The values in this table are calculated distance to the site's neighbours, substitution energy, change in volume per atom and density of states near the Fermi level for 6 point defects in crystals that contain boron, obtained with PBEsol as implemented in the unnamed plane-wave code.

| crystal | crystal structure | defect | mean distance to neighbours (Å) | substitution energy (eV) | change in volume (%) | DOS within 0.4 eV of the Fermi level (states/eV per atom) |
|---|---|---|---|---|---|---|
| ZrB2 | P6/mmm | Sc-doped, cell of 54 atoms | 2.5152 | 0.2 | -0.17 | 0.08 |
| WB3 | R-3m | C-doped, cell of 32 atoms | 1.6579 | 1.4 | -0.45 | 0.13 |
| YB4 | P4/mbm | P-doped, cell of 40 atoms | 1.8864 | 3.4 | 2.52 | 0.13 |
| ThWB4 | Cmmm | Ta-doped, cell of 24 atoms | 2.4480 | -0.6 | 0.83 | 0.24 |
| LaCd2Ru2B | P4/mmm | Ag-doped, cell of 24 atoms | 2.2432 | 0.3 | 1.09 | 0.55 |
| FeCoB | Fmmm | Zn-doped, cell of 36 atoms | 2.4825 | 1.0 | 0.54 | 0.88 |

At 3.4 eV, the substitution energy of P-doped YB4 is the highest in the table. The lowest is that of Ta-doped ThWB4, at -0.6 eV. Crystals with a higher substitution energy mostly have a smaller distance to the site's neighbours. Sc-doped ZrB2 and Ta-doped ThWB4 go against this tendency. The substitution energy of Sc-doped ZrB2 is higher (0.2 eV against -0.6 eV), yet its distance to the site's neighbours is larger: 2.5152 Å against 2.4480 Å.